The table below lists the maximum atomic spin moment and gap between filled and empty levels of 15 point defects in crystals that contain carbon, calculated with HSE06 in VASP. For the relaxation of the structures, which was done first, r2SCAN was used.

| crystal | crystal structure | defect | max. spin moment of an atom (μB) | gap between filled and empty levels (eV) |
|---|---|---|---|---|
| MnCN2 | R-3m | P-doped, cell of 32 atoms | 4.5 | 2.66 |
| CuCSN | R3m | 12.5% Co | 1.9 | 1.53 |
| NiCO3 | R-3c | O interstitial, cell of 41 atoms | 1.8 | 4.33 |
| B4C | R-3m | N-doped, cell of 60 atoms | 0.6 | 0.00 |
| MgCN2 | R-3m | close pair of Ge dopants, cell of 64 atoms | 0.5 | 1.59 |
| CaCdC2O6 | R-3 | Ag-doped, cell of 40 atoms | 0.5 | 1.12 |
| CuBC4N4 | P-43m | Se-doped, cell of 40 atoms | 0.4 | 0.81 |
| CaC2 | C2/m | B-doped, cell of 24 atoms | 0.4 | 1.70 |
| Si5C3 | P-43m | C interstitial, cell of 33 atoms | 0.4 | 0.94 |
| Y2CN2O2 | P6_3/mmc | B-doped, cell of 42 atoms | 0.3 | 0.86 |
| SiCO4 | P2_1 | Al-doped, cell of 24 atoms | 0.3 | 0.57 |
| CdCO3 | R-3c | 25% B | 0.3 | 0.00 |
| K2CaC2O6 | R-3m | 12.5% Al | 0.3 | 0.47 |
| GeC | zinc blende | C vacancy, cell of 31 atoms | 0.2 | 0.00 |
| TiSiC2 | P3m1 | Al-doped, cell of 32 atoms | 0.1 | 0.00 |

In most cases, a crystal with a larger gap between filled and empty levels than another also has the larger maximum atomic spin moment of the two. Against this tendency, the maximum atomic spin moment of B-doped Y2CN2O2 is smaller than that of N-doped B4C, 0.3 μB as opposed to 0.6 μB, even though B-doped Y2CN2O2 has the larger gap between filled and empty levels of the two (0.86 eV as opposed to 0.00 eV). At 4.5 μB, P-doped MnCN2 has the largest maximum atomic spin moment in the table, and Al-doped TiSiC2, at 0.1 μB, has the smallest. Averaged over the 5 crystals that contain nitrogen, the maximum atomic spin moment is 1.5 μB. The remaining crystals give a mean of 0.5 μB.